# Calculated volume per atom, minimum direct gap and formation energy of crystals that contain aluminium

For 14 crystals that contain aluminium, the volume per atom, minimum direct gap and formation energy were calculated with r2SCAN, using the unnamed plane-wave code. The results are gathered in the table below. We should keep in mind that the mean atomic mass is taken from the formula. It is not a calculated result.

| crystal | structure | volume per atom (Å³) | minimum direct gap (eV) | formation energy (eV/atom) | mean atomic mass (u) |
|---|---|---|---|---|---|
| Mg2AlCuSe4 | I-42m | 23.89 | 1.9 | -1.0952 | 56.88 |
| Ba2Al3GaO8 | P3 | 15.15 | 4.5 | -3.0983 | 39.52 |
| AlGa2Ag3O6 | C2/m | 11.64 | 1.5 | -1.6729 | 48.84 |
| Y6AlGaN8 | C2/m | 13.18 | 1.2 | -1.5535 | 46.39 |
| Sc4AlN5 | Immm | 10.81 | 1.2 | -1.9712 | 27.68 |
| Al2O3 | R-3 | 8.92 | 6.9 | -3.2319 | 20.39 |
| GaAlP2 | Pmc2_1 | 20.42 | 1.9 | -0.6266 | 39.66 |
| LiAlO2 | I4_1/amd | 7.76 | 7.4 | -2.9386 | 16.48 |
| YScAl2N4 | P4/mmm | 11.09 | 0.8 | -1.3781 | 30.48 |
| AlGaAg2S4 | I-4 | 21.37 | 2.0 | -0.7929 | 55.09 |
| LaHfAlPbO6 | F-43m | 12.34 | 3.7 | -3.1145 | 64.76 |
| Al2GaSb2As | P3m1 | 27.00 | 0.6 | -0.3411 | 73.69 |
| AlGa2As3 | Imm2 | 22.80 | 1.5 | -0.5132 | 65.20 |
| Al4SbAs2P | Cm | 23.78 | 1.3 | -0.5295 | 51.31 |

Among the crystals in the table, Al2GaSb2As has the largest volume per atom (27.00 Å³), and LiAlO2 has the smallest volume per atom (7.76 Å³). If we compare the mean atomic mass with the volume per atom, we see a general tendency for a higher mean atomic mass to come with a larger volume per atom. The tendency is not without exceptions. Compare AlGa2Ag3O6 with Ba2Al3GaO8: the mean atomic mass of AlGa2Ag3O6, 48.84 u, is higher than the 39.52 u of Ba2Al3GaO8, and yet the volume per atom of AlGa2Ag3O6, 11.64 Å³, is smaller than that of Ba2Al3GaO8, 15.15 Å³. Although LaHfAlPbO6 and AlGa2As3 differ little in mean atomic mass (64.76 u against 65.20 u), their volumes per atom are clearly apart: 12.34 Å³ against 22.80 Å³. On average, the volume per atom is 24.53 Å³ for the 3 crystals that contain arsenic and 14.23 Å³ for the rest.